### Films with (100) faces and their surface energy and mean nearest-neighbour distance

This table collects surface energy and mean nearest-neighbour distance for 19 films with (100) faces, each calculated with CHGNet 0.3.0 in the chgnet package.

```json
[
  {"crystal": "ZrHfO4(100)", "crystal structure": "Cmmm", "film": "3.4 Å", "surface energy (J/m²)": 1.64, "mean nearest-neighbour distance (Å)": 2.0717},
  {"crystal": "Hf2Pd(100)", "crystal structure": "I4/mmm", "film": "8.2 Å", "surface energy (J/m²)": 1.51, "mean nearest-neighbour distance (Å)": 2.8011},
  {"crystal": "HfO2(100)", "crystal structure": "P4_2/nmc", "film": "5.3 Å", "surface energy (J/m²)": 1.41, "mean nearest-neighbour distance (Å)": 2.0449},
  {"crystal": "NiPt(100)", "crystal structure": "C2/m", "film": "4.4 Å", "surface energy (J/m²)": 1.33, "mean nearest-neighbour distance (Å)": 2.5399},
  {"crystal": "LiSiNO(100)", "crystal structure": "Pca2_1", "film": "13.1 Å", "surface energy (J/m²)": 1.20, "mean nearest-neighbour distance (Å)": 1.7155},
  {"crystal": "IrWO4(100)", "crystal structure": "Cmmm", "film": "6.5 Å", "surface energy (J/m²)": 0.87, "mean nearest-neighbour distance (Å)": 1.9867},
  {"crystal": "CeFeSi(100)", "crystal structure": "P4/nmm", "film": "8.0 Å", "surface energy (J/m²)": 0.86, "mean nearest-neighbour distance (Å)": 2.4585},
  {"crystal": "Co2SiGe(100)", "crystal structure": "P2_1", "film": "4.5 Å", "surface energy (J/m²)": 0.85, "mean nearest-neighbour distance (Å)": 2.3084},
  {"crystal": "TiO(100)", "crystal structure": "C2/m", "film": "5.3 Å", "surface energy (J/m²)": 0.79, "mean nearest-neighbour distance (Å)": 1.8798},
  {"crystal": "WAs2(100)", "crystal structure": "C2/m", "film": "12.0 Å", "surface energy (J/m²)": 0.65, "mean nearest-neighbour distance (Å)": 2.5811},
  {"crystal": "Pd4S(100)", "crystal structure": "P-42_1c", "film": "5.2 Å", "surface energy (J/m²)": 0.54, "mean nearest-neighbour distance (Å)": 2.3055},
  {"crystal": "ZrTiO4(100)", "crystal structure": "I-4m2", "film": "3.9 Å", "surface energy (J/m²)": 0.53, "mean nearest-neighbour distance (Å)": 1.9239},
  {"crystal": "TiNbO4(100)", "crystal structure": "Cmmm", "film": "13.2 Å", "surface energy (J/m²)": 0.48, "mean nearest-neighbour distance (Å)": 1.9339},
  {"crystal": "TaNbO5(100)", "crystal structure": "Pmn2_1", "film": "3.9 Å", "surface energy (J/m²)": 0.44, "mean nearest-neighbour distance (Å)": 1.8668},
  {"crystal": "SnSiO4(100)", "crystal structure": "Pmn2_1", "film": "5.9 Å", "surface energy (J/m²)": 0.43, "mean nearest-neighbour distance (Å)": 1.7737},
  {"crystal": "Zn2CdS3(100)", "crystal structure": "I-4m2", "film": "5.9 Å", "surface energy (J/m²)": 0.31, "mean nearest-neighbour distance (Å)": 2.3479},
  {"crystal": "SrCu2Sb2(100)", "crystal structure": "P4/nmm", "film": "4.5 Å", "surface energy (J/m²)": 0.31, "mean nearest-neighbour distance (Å)": 2.6860},
  {"crystal": "NaTaO3(100)", "crystal structure": "Cmcm", "film": "14.4 Å", "surface energy (J/m²)": 0.28, "mean nearest-neighbour distance (Å)": 1.9756},
  {"crystal": "Ga2In3As5(100)", "crystal structure": "I-4m2", "film": "6.4 Å", "surface energy (J/m²)": 0.20, "mean nearest-neighbour distance (Å)": 2.5491}
]
```

Sorting the table by surface energy leaves the mean nearest-neighbour distance without any clear pattern. Close in surface energy, at 0.87 J/m² and 0.86 J/m², the crystals IrWO4(100) and CeFeSi(100) are far apart in mean nearest-neighbour distance, at 1.9867 Å and 2.4585 Å.